### Results for crystals that contain niobium: calculated volume per atom and density

Calculations with r2SCAN in VASP 6.6.1 provided the volume per atom and density of 13 crystals that contain niobium, which are presented in the following table.

```
crystal,volume per atom (Å³),density (g/cm³)
TaNb2W3 (Cmmm),16.843,15.09
Ta2NbW2C5 (C2/m),10.886,13.46
NbCo6W (P4/mmm),11.476,11.40
HfNb2N3 (P4/mmm),11.003,10.22
Nb2MnCo3 (P6_3/mmc),13.259,8.72
Nb2RuN3 (P-62m),10.664,8.54
NbRuSi (half-Heusler),17.167,7.16
ZrTiNbN3 (I4mm),10.903,6.96
TiTaNb2O8 (Pmmm),11.559,6.50
Ti2Nb2C3N (I4/mmm),10.628,6.48
Ti2TaNbO8 (C222),12.461,5.53
NbSiC2 (P-4m2),12.370,4.87
RbNbBr3 (P6_3/mmc),30.175,4.60
```

TaNb2W3 shows the highest density in the set, 15.09 g/cm³, while the lowest density, 4.60 g/cm³, is found for RbNbBr3. No consistent tendency in the density can be read from the volume per atom for this set of crystals. For a crystal, the density follows from the mean atomic mass and the volume per atom: it is their ratio, multiplied by 1.6605 to convert from u per Å³ to g/cm³. Averaged over the 3 crystals that contain tungsten, the density is 13.32 g/cm³. The remaining crystals average 6.96 g/cm³.